For 9 crystals that contain titanium, minimum direct gaps were calculated with G0W0@PBE using VASP. The results are listed below. Structural relaxation was done separately, with PBE, before these runs. Mean atomic mass comes directly from the chemical formula, not from the calculations.

```
crystal,structure,minimum direct gap (eV),mean atomic mass (u)
Ti2GeO6,C222,6.1,29
CaTiO3,R3m,4.7,27
Ca2ZrTiO6,I4/m,4.5,32
SrZrTiPbO6,Pmm2,4.3,53
TiO2,Pbcn,4.1,27
TiO2,P4_2/nmc,3.9,27
Sr2ZrTiO6,Fm-3m,3.9,41
CaTiO3,cubic perovskite,3.8,27
NaLaTi2O6,I-42m,3.5,35
```

Ti2GeO6 has the largest minimum direct gap, 6.1 eV, and NaLaTi2O6 the smallest, 3.5 eV. The data show no consistent pattern between minimum direct gap and mean atomic mass.